# Computed band gaps of crystals that contain sulfur

For 14 crystals that contain sulfur, the band gaps given here come from vdW-DF3-opt1 calculations run in Quantum ESPRESSO. The geometries were relaxed with HSE06+D3 prior to these calculations. Mean atomic masses are taken from the formulas, not from the calculations.

```
crystal              band gap (eV)  mean atomic mass (u)
H27C17S (P-1)                 2.65                  5.85
H4CSN2 (P2_1/c)               4.26                  9.51
ZrS2 (R-3m)                   0.90                 51.78
Mg2Sc2Te2S3 (P-3m1)           1.63                 54.43
Zr3HfS8 (R-3m)                0.90                 59.05
Mg2Ga2Te2S3 (P-3m1)           1.19                 59.94
ZrHfS4 (P2/m)                 0.93                 66.33
ZrHf3S8 (R-3m)                0.98                 73.60
HfS2 (R-3m)                   1.04                 80.87
Hf2TiSe5S (P3m1)              0.00                 92.42
Al2Bi2Te3S3 (Pm)              0.49                 95.09
Y2Bi2Te3S3 (Pm)               0.63                107.48
In2Bi2Te3S3 (Pm)              0.44                112.66
Bi2Sb2Te3S3 (Pm)              0.20                114.05
```

Crystals with a larger band gap mostly have a lower mean atomic mass, though not without exception. Compare HfS2 with ZrS2: the band gap is 1.04 eV against 0.90 eV, while the mean atomic mass is 80.87 u against 51.78 u, so the mean atomic mass of HfS2 is higher despite its larger band gap.

ZrHf3S8 and Zr3HfS8 likewise break the trend. The band gap of ZrHf3S8 is larger, at 0.98 eV compared with 0.90 eV, whereas its mean atomic mass is higher: 73.60 u against 59.05 u for Zr3HfS8. For the 4 crystals that contain bismuth, the mean band gap comes to 0.44 eV, while the other crystals give 1.45 eV. The band gap ranges from 0.00 eV for Hf2TiSe5S to 4.26 eV for H4CSN2.